## Elastic constant C33, elastic constant C13 and maximum zone-centre phonon frequency without LO shift of crystals of space group R-3m

Below are elastic constant C33, elastic constant C13 and maximum zone-centre phonon frequency without LO shift of 9 crystals of space group R-3m. They come from PET-MAD-S 1.6 calculations run in UPET. The formula of each crystal fixes its mean atomic mass. The calculations play no part in it.

\begin{tabular}{lrrrr}
\hline
crystal & C33 (GPa) & C13 (GPa) & max. phonon at Γ, no LO shift (cm⁻¹) & mean atomic mass (u) \\
\hline
Ti4NbN5 & 394.96 & 195.0 & 566 & 35.44 \\
Hf5C2N3 & 382.14 & 134.3 & 605 & 95.85 \\
Ti2SiC & 308.29 & 77.2 & 621 & 33.96 \\
MgBeSe2 & 171.46 & 33.0 & 426 & 47.81 \\
MgAl2As2 & 115.63 & 39.3 & 421 & 45.62 \\
AlCuTe2 & 101.83 & 42.1 & 267 & 86.43 \\
Zn6Sb3As & 100.07 & 44.7 & 190 & 83.25 \\
Ca6As3P & 70.96 & 28.5 & 269 & 49.62 \\
CdPbTe2 & 63.36 & 32.4 & 113 & 143.70 \\
\hline
\end{tabular}

As a tendency, a higher elastic constant C13 goes with a higher elastic constant C33. Zn6Sb3As and MgBeSe2 go against the tendency. The elastic constant C13 is higher for Zn6Sb3As, at 44.7 GPa against 33.0 GPa. Its elastic constant C33 is still lower, at 100.07 GPa against 171.46 GPa. The elastic constant C13 ranges from 28.5 GPa for Ca6As3P to 195.0 GPa for Ti4NbN5.